# Calculated ionisation energy and band gap of films that contain phosphorus

The following table gives calculated values for 9 films that contain phosphorus: the ionisation energy and band gap, obtained with WC in SIESTA 5.4.2. These calculations use structures that had already been relaxed with PBEsol.

| crystal | crystal structure | film | ionisation energy (eV) | band gap (eV) |
|---|---|---|---|---|
| GaPO4(100) | I-4 | 9.9 Å | 8.47 | 3.27 |
| AlGa2P2N(11-20) | P3m1 | 3.6 Å | 5.69 | 2.16 |
| Al5As3P2(100) | I-4m2 | 4.0 Å | 5.57 | 1.96 |
| AlGa4AsP4(11-20) | R3m | 3.9 Å | 5.52 | 1.84 |
| Al2SbP(11-20) | P3m1 | 4.1 Å | 5.35 | 1.67 |
| In2PN(110) | Pmc2_1 | 6.6 Å | 5.17 | 1.07 |
| InBSbP(11-20) | P3m1 | 3.9 Å | 5.06 | 0.91 |
| Ga5As4P(11-20) | R3m | 6.0 Å | 5.01 | 0.22 |
| NiP2(001) | Pa-3 | 5.4 Å | 5.02 | 0.15 |

The largest band gap belongs to GaPO4(100), at 3.27 eV. The smallest band gap belongs to NiP2(001), at 0.15 eV. The ionisation energy mostly follows the band gap: crystals with a larger band gap generally show a higher ionisation energy. Compare Ga5As4P(11-20) with NiP2(001): the band gap is larger for Ga5As4P(11-20) (0.22 eV) than for NiP2(001) (0.15 eV), while the ionisation energy of Ga5As4P(11-20) (5.01 eV) is lower than that of NiP2(001) (5.02 eV). This is an exception to the tendency.